**Calculated net spin moment per atom and formation energy of crystals that contain sulfur**

Table contents: net spin moment per atom and formation energy of 10 crystals that contain sulfur, from PBEsol calculations performed with GPAW 26.7.0. The mean atomic mass column is obtained from composition alone, not from the calculations.

<table>
<tr><th>crystal</th><th>net moment per atom (μB)</th><th>mean atomic mass (u)</th><th>formation energy (eV/atom)</th></tr>
<tr><td>Sc2MnS3 (Immm)</td><td>0.687</td><td>40</td><td>−1.49</td></tr>
<tr><td>CaTi2S4 (spinel)</td><td>0.251</td><td>38</td><td>−1.46</td></tr>
<tr><td>LaCrS3 (R-3c)</td><td>0.000</td><td>57</td><td>−1.44</td></tr>
<tr><td>Ba2MnSiS6 (P-3m1)</td><td>0.298</td><td>55</td><td>−1.24</td></tr>
<tr><td>Cu2SeSO8 (Amm2)</td><td>0.167</td><td>31</td><td>−0.82</td></tr>
<tr><td>AlFeBi2S6 (R3)</td><td>0.497</td><td>69</td><td>−0.45</td></tr>
<tr><td>MnGe3S4 (Pmmm)</td><td>0.623</td><td>50</td><td>−0.32</td></tr>
<tr><td>MnHgSeS (Cm)</td><td>0.000</td><td>92</td><td>−0.26</td></tr>
<tr><td>TlFeNiTeS (C222_1)</td><td>0.410</td><td>96</td><td>−0.23</td></tr>
<tr><td>Mn3HgTe3S (P3m1)</td><td>1.834</td><td>98</td><td>0.01</td></tr>
</table>

Net spin moment per atom and formation energy show no systematic correlation here.